## Formation energy, mean nearest-neighbour distance and density for a set of crystals of space group I-4m2 that contain copper

Given: the formation energy, mean nearest-neighbour distance and density of 11 crystals of space group I-4m2 that contain copper, as calculated with PBEsol in VASP. Calculations of this kind do not establish that all these crystals can be made, and some are known only on paper.

```
crystal    formation energy (eV/atom)  mean nearest-neighbour distance (Å)  density (g/cm³)
CuAg2Sn                         0.033                               2.8581              9.8
NiCu8Sn3                       −0.004                               2.5979              9.3
Al3NiCu8                       −0.231                               2.5407              7.6
In2CuSbS2                      −0.266                               2.4771              5.3
CoNi2Cu                         0.074                               2.4486              9.4
In2CuAsS2                      −0.370                               2.4296              5.2
In2CuPS2                       −0.391                               2.4076              4.8
MgCu2SeS2                      −0.529                               2.2815              4.2
MgCu4O5                        −0.902                               1.9324              5.3
Li2NiCuO4                      −1.265                               1.9159              5.1
VGaCu4O8                       −1.222                               1.8352              5.5
```

The highest density belongs to CuAg2Sn, at 9.8 g/cm³, and the lowest density to MgCu2SeS2, at 4.2 g/cm³. Crystals with a higher formation energy mostly have a higher density. In2CuAsS2 and VGaCu4O8 go against it. Although the formation energy of In2CuAsS2 (−0.370 eV/atom) is higher than that of VGaCu4O8 (−1.222 eV/atom), its density (5.2 g/cm³) is lower than the 5.5 g/cm³ of VGaCu4O8. Split the table: 4 crystals contain sulfur, with a mean density of 4.9 g/cm³. The others average 7.4 g/cm³.